### Crystals of space group P6_3mc: density and mean nearest-neighbour distance

This data set contains 10 crystals of space group P6_3mc. For each, GPAW 26.7.0 with PBEsol provides the calculated density and mean nearest-neighbour distance.

```
crystal,density (g/cm³),mean nearest-neighbour distance (Å)
VSiC2,3.913,1.9051
TiC,4.313,2.0238
Zn2SeS,4.843,2.3503
Ga2InAs3,5.366,2.4939
Cd2SeS,5.308,2.5465
Hg2SeS,7.784,2.5782
Ga2InSb3,5.621,2.6801
LiZnSb,5.447,2.7065
CdTe,5.885,2.8005
CeAuSn,10.526,2.8928
```

The density and the mean nearest-neighbour distance tend to rise together: a higher density usually comes with a larger mean nearest-neighbour distance. The tendency does not hold for Hg2SeS and LiZnSb. Although Hg2SeS has a higher density (7.784 g/cm³, against 5.447 g/cm³ for LiZnSb), its mean nearest-neighbour distance of 2.5782 Å is smaller than the 2.7065 Å of LiZnSb. The density ranges from 3.913 g/cm³ for VSiC2 to 10.526 g/cm³ for CeAuSn. The density rises steadily as one element moves down its group: Zn2SeS 4.843 g/cm³, Cd2SeS 5.308 g/cm³, Hg2SeS 7.784 g/cm³.